### Crystals of space group I-4m2: calculated density, mean nearest-neighbour distance and band gap

For this exercise we took 8 crystals of space group I-4m2 and calculated their density, mean nearest-neighbour distance and band gap with TPSS, using VASP. The results are in the table. The mean atomic mass in the table was not a result of the calculations. It followed directly from the chemical formula.

```
crystal	mean atomic mass (u)	density (g/cm³)	mean nearest-neighbour distance (Å)	band gap (eV)
VSi2BiO8	37.01	5.523	1.73	0.0
LaTaCd2N4	75.09	8.687	2.23	0.0
AlGa2As2N	55.05	4.878	2.26	0.0
In3SbAs2	102.68	5.422	2.71	0.0
In3SbP2	88.03	4.983	2.64	0.0
Al2Ga3As5	63.77	4.550	2.47	1.0
Ge3SnPb2	125.17	6.509	2.74	0.0
Si5Ge	35.51	2.842	2.37	0.6
```

As a rule, a larger mean nearest-neighbour distance went along with a higher mean atomic mass in this table. The rule was a tendency, and it had exceptions. The trend breaks for Si5Ge and LaTaCd2N4. Although the mean nearest-neighbour distance of Si5Ge is larger (2.37 Å, compared with 2.23 Å for LaTaCd2N4), the mean atomic mass of Si5Ge is lower (35.51 u, compared with 75.09 u). The mean nearest-neighbour distance was largest for Ge3SnPb2 at 2.74 Å and smallest for VSi2BiO8 at 1.73 Å.